# Computed band gap and electron affinity of single layers that contain chlorine

The table holds calculated band gap and electron affinity. It covers 8 single layers that contain chlorine. The method is LDA, and the program is GPAW 26.7.0. The structures used here come from an earlier relaxation with r2SCAN+D3(BJ).

| crystal | band gap (eV) | electron affinity (eV) |
|---|---|---|
| BeCl2 | 6.193 | 1.600 |
| AlClO | 5.836 | 2.153 |
| AlCl3 | 5.542 | 2.197 |
| YCl3 | 4.747 | 3.683 |
| MgCl2 | 4.448 | 3.404 |
| CdCl2 | 3.902 | 4.272 |
| ScAlCl6 | 3.686 | 4.489 |
| Cd3Br4Cl2 | 3.440 | 4.105 |

The electron affinity ranges from 1.600 eV for BeCl2 to 4.489 eV for ScAlCl6. A larger electron affinity tends to go with a smaller band gap. YCl3 and MgCl2 run against this tendency. The electron affinity of YCl3 is larger, at 3.683 eV against 3.404 eV. Yet its band gap is larger, at 4.747 eV against 4.448 eV.